Outward shift of the neighbours, defect formation energy and maximum shift of a host atom of point defects in crystals that contain oxygen

I calculated the outward shift of the neighbours, defect formation energy and maximum shift of a host atom of 9 point defects in crystals that contain oxygen with r2SCAN, using VASP, and collected the results in the table below.

\begin{tabular}{lrrrrr}
\hline
crystal & crystal structure & defect & mean outward shift of neighbours (Å) & defect formation energy (eV) & max. shift of a host atom (Å) \\
\hline
Bi2S2O & – & S vacancy (1-fold site), sheet, cell of 19 atoms & -0.944 & 1.736 & 0.94 \\
NbRuO4 & Cmmm & O vacancy (next to 1 Nb and 2 Ru), cell of 23 atoms & -0.386 & 4.293 & 0.65 \\
Na2Zn2O3 & P2\_1/c & O vacancy (3-fold site), cell of 27 atoms & -0.289 & 4.035 & 0.38 \\
RbLuO2 & R-3m & Lu vacancy, cell of 27 atoms & 0.336 & 13.138 & 0.34 \\
K2TaNbO6 & Amm2 & O vacancy (site 3 of 5), cell of 29 atoms & 0.082 & 6.203 & 0.15 \\
MgCr2O4 & spinel & Mg vacancy, cell of 27 atoms & 0.135 & 6.567 & 0.14 \\
NaTi2BiO6 & R3 & Bi-on-Na antisite, cell of 40 atoms & -0.058 & 4.336 & 0.12 \\
Ba3HfNb2O9 & P4/mmm & Ba vacancy (site 2 of 2), cell of 29 atoms & 0.029 & 3.370 & 0.08 \\
SiO2 & P4\_2/mnm & O vacancy, cell of 23 atoms & -0.046 & 2.595 & 0.08 \\
\hline
\end{tabular}

Of all the crystals here, the Lu vacancy in RbLuO2 has the highest defect formation energy (13.138 eV) and the S vacancy in Bi2S2O the lowest defect formation energy (1.736 eV). I see a tendency for crystals with a larger outward shift of the neighbours to have a higher defect formation energy too, with some exceptions. The O vacancy in SiO2 has a larger outward shift of the neighbours than the O vacancy in NbRuO4 (−0.046 Å against −0.386 Å), yet its defect formation energy is lower (2.595 eV against 4.293 eV). These are neutral defects. Any atom added or removed is taken from or given to the pure element.